Summary: surface energy and mean nearest-neighbour distance of films with (10-10) faces that contain nickel

Using UPET with PET-OMat-S, I calculated the surface energy and mean nearest-neighbour distance of 11 films with (10-10) faces that contain nickel, and these are the values.

```
crystal          crystal structure    film  surface energy (J/m²)  mean nearest-neighbour distance (Å)
Al3Ni2(10-10)                P-3m1   7.0 Å                   2.17                               2.3876
InNi(10-10)                 P6/mmm  12.0 Å                   1.03                               2.5949
Fe2Ni(10-10)                 P-3m1  10.5 Å                   2.25                               2.3836
ZnNiSn2(10-10)               P-3m1   7.3 Å                   0.72                               2.5481
CoNi2Si6(10-10)              P-3m1  13.0 Å                   1.47                               2.2971
FeNi(10-10)                   R-3m   5.7 Å                   2.33                               2.4436
NiCu3Pt2(10-10)              P-3m1   9.3 Å                   1.73                               2.5207
HfNi2Sb(10-10)            P6_3/mmc   7.3 Å                   1.85                               2.4333
NiCu(10-10)                   R-3m   6.4 Å                   2.08                               2.4372
TiAl3Ni2(10-10)              P-3m1   9.7 Å                   1.34                               2.4755
NiPdBi2(10-10)               P-3m1   7.4 Å                   0.65                               2.6791
```

NiPdBi2(10-10) has the largest mean nearest-neighbour distance in the table (2.6791 Å), and CoNi2Si6(10-10) has the smallest mean nearest-neighbour distance (2.2971 Å). Crystals with a higher surface energy mostly have a smaller mean nearest-neighbour distance. Compared with CoNi2Si6(10-10), FeNi(10-10) has a higher surface energy (2.33 J/m² against 1.47 J/m²) and still a mean nearest-neighbour distance that is larger (2.4436 Å against 2.2971 Å).